### Films that contain mercury, computed work function, density of states near the Fermi level and surface energy

The following table contains the work function, density of states near the Fermi level and surface energy of 8 films that contain mercury. All values are calculated, using PBE in Quantum ESPRESSO.

```
crystal	crystal structure	film	work function (eV)	DOS within 0.2 eV of the Fermi level (states/eV per atom)	surface energy (J/m²)
SrHg(110)	CsCl type	11.4 Å	2.85	0.859	0.496
LaHg(110)	CsCl type	5.5 Å	3.01	1.572	0.721
LaMgHg2(110)	Heusler	5.3 Å	3.56	0.754	0.721
NaHg2(10-10)	P6/mmm	9.0 Å	3.74	0.353	0.351
InHg(11-20)	R-3m	9.3 Å	3.87	0.432	0.254
LiMgHgPd(110)	F-43m	9.2 Å	4.01	0.454	0.826
CdHg(11-20)	R-3m	14.2 Å	4.06	0.378	0.278
HgPd2Pt(010)	C2/m	8.7 Å	4.80	1.148	1.200
```

The highest density of states near the Fermi level in the table belongs to LaHg(110), at 1.572 states/eV per atom. The lowest belongs to NaHg2(10-10), at 0.353 states/eV per atom. On the whole, the surface energy is higher where the density of states near the Fermi level is higher, though the tendency is not strict. Comparing SrHg(110) with LiMgHgPd(110) gives a counterexample. The density of states near the Fermi level is higher for SrHg(110) (0.859 states/eV per atom against 0.454 states/eV per atom), while the surface energy is lower (0.496 J/m² against 0.826 J/m²). The same departure is seen for InHg(11-20) relative to NaHg2(10-10). Although InHg(11-20) has the higher density of states near the Fermi level (0.432 states/eV per atom against 0.353 states/eV per atom for NaHg2(10-10)), its surface energy, 0.254 J/m², is lower than that of NaHg2(10-10), which is 0.351 J/m².